### Calculated band gaps of crystals that contain sodium

We calculated the band gaps of 11 crystals that contain sodium with PBEsol, using VASP 6.6.1, and collected the results in this table. For the structures, we relied on a prior relaxation with PBE. Unlike the other columns, the mean atomic mass is simply worked out from each formula.

```
crystal               band gap (eV)  mean atomic mass (u)
K3NaPb8 (P3m1)                 0.00                   150
NaTl (Fd-3m)                   0.00                   114
NaBiO2 (P6_3/mmc)              0.33                    66
Na3NbSe4 (I-43m)               1.25                    60
NaCrWS4 (P2/m)                 0.00                    55
Na3PSe4 (I-43m)                1.07                    52
Rb2Na2PCl (R-3m)               0.00                    47
Na2LiGaAs2 (Cmce)              0.60                    45
Na12CuAgAu2O8 (Amm2)           1.41                    40
Na2MoO4 (spinel)               4.35                    29
NaAlO2 (Pna2_1)                3.66                    20
```

On the whole, a larger band gap goes along with a lower mean atomic mass in this table. Compare Na3NbSe4 with Rb2Na2PCl. Although the band gap of Na3NbSe4 is larger (1.25 eV against 0.00 eV), its mean atomic mass is higher, at 60 u against 47 u. The 4 crystals that contain oxygen have a mean band gap of 2.44 eV, the others one of 0.42 eV.